Calculations with PET-OMat-S in UPET 0.3.1 were carried out for 8 crystals that contain calcium. The table gives the resulting density and mean nearest-neighbour distance. The column for mean atomic mass is computed from the formula of each crystal and is independent of the method used.

```
crystal             structure  density (g/cm³)  mean atomic mass (u)  mean nearest-neighbour distance (Å)
Ca3LiMgB3N6              R-3m            2.594                  19.1                                1.732
CaZrPt6B                 P4mm           14.852                 145.8                                2.519
CaMg2N2                 P-3m1            2.888                  23.3                                2.228
Ca2CoWO6                Fm-3m            5.622                  41.9                                2.113
Ca4LiB3N6               Im-3m            2.594                  20.3                                1.753
SrCaSi                   Pnma            2.837                  51.9                                3.125
BaCaV2O6                P-6m2            4.630                  37.5                                2.130
CaTiO3       cubic perovskite            3.840                  27.2                                2.105
```

Averaged over the 3 crystals that contain nitrogen, the density is 2.692 g/cm³. For the others, the average is 6.356 g/cm³. A higher mean atomic mass mostly goes together with a higher density in this table.

One departure from the trend concerns SrCaSi and BaCaV2O6. With a mean atomic mass of 51.9 u, SrCaSi lies above BaCaV2O6 at 37.5 u, but its density, 2.837 g/cm³, is lower than that of BaCaV2O6, 4.630 g/cm³. The lower density of SrCaSi compared with BaCaV2O6, despite its heavier atoms, follows from its volume per atom of 30.40 Å³, which exceeds the 13.46 Å³ of BaCaV2O6.